We calculated the Young's modulus, minimum optical phonon frequency, Debye temperature and bulk modulus of 12 crystals of space group Pmn2_1 with SevenNet-0 in SevenNet 0.13.0 and give the results in the table.

```json
[
  {"crystal": "TaRuO4", "Young's modulus (GPa)": 161, "min. optical phonon at Γ (cm⁻¹)": 56.51, "elastic Debye temperature (K)": 395, "bulk modulus (GPa)": 207},
  {"crystal": "TaNbO4", "Young's modulus (GPa)": 182, "min. optical phonon at Γ (cm⁻¹)": 54.68, "elastic Debye temperature (K)": 431, "bulk modulus (GPa)": 195},
  {"crystal": "Ti2Co2SiGe", "Young's modulus (GPa)": 119, "min. optical phonon at Γ (cm⁻¹)": 90.40, "elastic Debye temperature (K)": 364, "bulk modulus (GPa)": 175},
  {"crystal": "CoRuSiGe", "Young's modulus (GPa)": 134, "min. optical phonon at Γ (cm⁻¹)": 78.15, "elastic Debye temperature (K)": 350, "bulk modulus (GPa)": 154},
  {"crystal": "PdPtSi2", "Young's modulus (GPa)": 81, "min. optical phonon at Γ (cm⁻¹)": 42.60, "elastic Debye temperature (K)": 234, "bulk modulus (GPa)": 153},
  {"crystal": "PdRuSiGe", "Young's modulus (GPa)": 105, "min. optical phonon at Γ (cm⁻¹)": 60.14, "elastic Debye temperature (K)": 287, "bulk modulus (GPa)": 150},
  {"crystal": "HfNF", "Young's modulus (GPa)": 136, "min. optical phonon at Γ (cm⁻¹)": 88.79, "elastic Debye temperature (K)": 342, "bulk modulus (GPa)": 137},
  {"crystal": "Pd2SiGe", "Young's modulus (GPa)": 70, "min. optical phonon at Γ (cm⁻¹)": 62.25, "elastic Debye temperature (K)": 234, "bulk modulus (GPa)": 130},
  {"crystal": "NbNF", "Young's modulus (GPa)": 123, "min. optical phonon at Γ (cm⁻¹)": 96.46, "elastic Debye temperature (K)": 417, "bulk modulus (GPa)": 129},
  {"crystal": "Mg2TeSe", "Young's modulus (GPa)": 37, "min. optical phonon at Γ (cm⁻¹)": 44.35, "elastic Debye temperature (K)": 212, "bulk modulus (GPa)": 38},
  {"crystal": "NaBiSeS", "Young's modulus (GPa)": 33, "min. optical phonon at Γ (cm⁻¹)": 30.33, "elastic Debye temperature (K)": 168, "bulk modulus (GPa)": 34},
  {"crystal": "In2SeS", "Young's modulus (GPa)": 28, "min. optical phonon at Γ (cm⁻¹)": 19.25, "elastic Debye temperature (K)": 158, "bulk modulus (GPa)": 24}
]
```

The minimum optical phonon frequency is highest for NbNF (96.46 cm⁻¹) and lowest for In2SeS (19.25 cm⁻¹). Crystals with a higher minimum optical phonon frequency mostly have a higher Debye temperature as well, though not in every case. Compare HfNF and TaNbO4: the minimum optical phonon frequency is 88.79 cm⁻¹ for HfNF and 54.68 cm⁻¹ for TaNbO4, while the Debye temperature is 342 K and 431 K. So here the higher minimum optical phonon frequency goes with the lower Debye temperature. Taking only the 3 crystals that contain selenium, the mean minimum optical phonon frequency comes to 31.31 cm⁻¹, against 70.00 cm⁻¹ for the remaining ones.